Listed here are 7 crystals of space group I-4 that contain selenium together with their volume per atom and band gap, which were computed with PBEsol using SIESTA.

```json
[
  {"crystal": "TlCu2BSe4", "volume per atom (Å³)": 21.01, "band gap (eV)": 0.0},
  {"crystal": "CaMgMo2Se8", "volume per atom (Å³)": 25.30, "band gap (eV)": 0.0},
  {"crystal": "In4SeC2S", "volume per atom (Å³)": 21.44, "band gap (eV)": 0.5},
  {"crystal": "Ga4Si2SeS", "volume per atom (Å³)": 22.65, "band gap (eV)": 1.1},
  {"crystal": "Al4SeC2S", "volume per atom (Å³)": 16.02, "band gap (eV)": 1.4},
  {"crystal": "Ga4SeC2S", "volume per atom (Å³)": 16.57, "band gap (eV)": 1.4},
  {"crystal": "GaAgSiSe4", "volume per atom (Å³)": 25.05, "band gap (eV)": 1.6}
]
```

CaMgMo2Se8 and GaAgSiSe4 have nearly the same volume per atom, 25.30 Å³ and 25.05 Å³, but clearly different values of the band gap, 0.0 eV and 1.6 eV. No consistent pattern links the volume per atom to the band gap among the crystals listed. Averaged over the 3 entries that contain gallium, the band gap is 1.4 eV, compared with 0.5 eV for the rest.